Computed surface energy and mean nearest-neighbour distance in films with (10-10) faces that contain platinum

Here you find 7 films with (10-10) faces that contain platinum with their surface energy and mean nearest-neighbour distance, all calculated with MEAM using LAMMPS.

| crystal | crystal structure | film | surface energy (J/m²) | mean nearest-neighbour distance (Å) |
|---|---|---|---|---|
| Cu5Pt(10-10) | P-3m1 | 4.5 Å | 1.376 | 2.46 |
| Pt(10-10) | hcp | 7.2 Å | 1.415 | 2.67 |
| Al3Pt2(10-10) | P-3m1 | 10.9 Å | 1.546 | 2.54 |
| CuPt(10-10) | R-3m | 6.3 Å | 1.709 | 2.55 |
| NiPt(10-10) | R-3m | 3.9 Å | 1.798 | 2.50 |
| CoPt(10-10) | R-3m | 6.2 Å | 2.402 | 2.48 |
| FePt(10-10) | R-3m | 4.7 Å | 2.525 | 2.55 |

Surface energy does not follow mean nearest-neighbour distance here in any way I can make out. No crystal in the table has a surface energy above that of FePt(10-10) (2.525 J/m²) or below that of Cu5Pt(10-10) (1.376 J/m²).